Films with (001) faces: ionisation energy, band gap and electron affinity

We calculated the ionisation energy, band gap and electron affinity of 9 films with (001) faces with PBE+D3(BJ), using Quantum ESPRESSO, and the results are listed below. The crystal structures had been relaxed with PBEsol before these calculations.

```
crystal	crystal structure	film	ionisation energy (eV)	band gap (eV)	electron affinity (eV)
RbCl(001)	rock salt	9.8 Å	6.0	4.8	1.211
Na2Li3Br5(001)	–	14 Å, Na at the surface	6.1	4.7	1.391
LiBr(001)	–	14 Å, Li at the surface	6.6	5.0	1.580
RbSO2F(001)	P2_1/m	6.8 Å	6.3	4.5	1.851
Zn3SbP5(001)	–	14 Å, Sb at the surface	4.4	1.3	3.095
ZnP2(001)	–	14 Å, P at the surface	5.0	1.5	3.521
Li3Ag2Br5(001)	–	14 Å, Ag at the surface	4.8	1.1	3.733
Li3Cu2Br5(001)	–	14 Å, Cu at the surface	4.8	0.8	3.957
SiO2(001)	rutile	6.7 Å	6.8	2.5	4.335
```

Crystals with a larger band gap tend to have a smaller electron affinity, though not in every case. Compare SiO2(001) with Zn3SbP5(001): SiO2(001) has a larger band gap (2.5 eV versus 1.3 eV), and still its electron affinity of 4.335 eV is larger than the 3.095 eV of Zn3SbP5(001).